In this round I calculated band gaps for 10 crystals of space group Pmm2 using GPAW with WC, and I list the values here. Before these calculations, the structures had been relaxed with PBE. The mean atomic mass in the table is not a calculated result. It follows directly from the formula of each crystal.

| crystal | band gap (eV) | mean atomic mass (u) |
|---|---|---|
| SrZr2PbO6 | 3.3 | 57.33 |
| SrHf2PbO6 | 3.2 | 74.78 |
| SrTi2PbO6 | 2.2 | 48.65 |
| Zr2SnPbO6 | 1.6 | 60.44 |
| Y2ScBN4 | 0.2 | 36.20 |
| AlIn3Sb2P2 | 0.0 | 84.61 |
| Ti2TaMoSi4 | 0.0 | 60.62 |
| CdHgTeS | 0.0 | 118.16 |
| In2NiCuAg4 | 0.0 | 97.92 |
| In2CuAg4Au | 0.0 | 115.20 |

On the whole, a smaller band gap is mostly found in the crystals whose mean atomic mass is higher. The trend fails for SrHf2PbO6 and Y2ScBN4. SrHf2PbO6 leads in mean atomic mass, 74.78 u to 36.20 u, and yet its band gap of 3.2 eV is larger than the 0.2 eV of Y2ScBN4. The mean atomic mass of Zr2SnPbO6, 60.44 u, is close to that of Ti2TaMoSi4, 60.62 u. The band gap is not, since I get 1.6 eV and 0.0 eV.